Calculated mean nearest-neighbour distance and surface energy across films with (0001) faces that contain cobalt

For 7 films with (0001) faces that contain cobalt, we calculate the mean nearest-neighbour distance and surface energy with MEAM, running the calculations in LAMMPS, and collect the results in the table below.

```
crystal         crystal structure    film  mean nearest-neighbour distance (Å)  surface energy (J/m²)
Fe4Co(0001)                  R-3m   8.2 Å                                2.387                    2.7
Fe4CoNi2(0001)               R-3m  11.5 Å                                2.406                    2.4
Co(0001)                 P6_3/mmc   4.0 Å                                2.410                    2.1
CoNi3(0001)              P6_3/mmc   4.0 Å                                2.414                    1.6
CoNi2(0001)             CdI2 type  18.0 Å                                2.472                    1.6
FeCo2(0001)             CdI2 type  12.3 Å                                2.497                    1.9
CoCu2(0001)                 P-3m1  12.7 Å                                2.523                    1.2
```

Crystals with a larger mean nearest-neighbour distance mostly have a lower surface energy. Compare FeCo2(0001) with CoNi3(0001). The mean nearest-neighbour distance is larger for FeCo2(0001), 2.497 Å against 2.414 Å, and still the surface energy of FeCo2(0001) is higher: 1.9 J/m² against 1.6 J/m². The surface energy ranges from 1.2 J/m² for CoCu2(0001) up to 2.7 J/m² for Fe4Co(0001).